Listed below are 8 crystals that contain yttrium together with their minimum direct gap, elastic constant C11 and shear modulus, as calculated in VASP 6.6.1 at the PBEsol level.

```
crystal,minimum direct gap (eV),C11 (GPa),shear modulus (GPa)
Y3InN4 (R-3m),1.4,330.90,103.42
YScAlN3 (P3m1),1.4,371.91,122.73
YScAl2N4 (P-42m),1.7,194.39,46.63
YInO3 (R3c),2.7,260.32,57.05
LaYAl2O6 (Fm-3m),3.0,381.92,144.21
YBr3 (ReO3 type),3.5,84.74,14.94
RbYF4 (R-3m),7.2,98.89,27.01
YF3 (ReO3 type),7.8,209.68,30.15
```

Of the crystals listed, LaYAl2O6 has the highest shear modulus (144.21 GPa) and YBr3 the lowest (14.94 GPa). As a general trend, a crystal with a higher elastic constant C11 tends to have a higher shear modulus too. The trend does not hold for YF3 and YScAl2N4. Although the elastic constant C11 of YF3 is higher (209.68 GPa against 194.39 GPa), its shear modulus of 30.15 GPa is lower than the 46.63 GPa of YScAl2N4.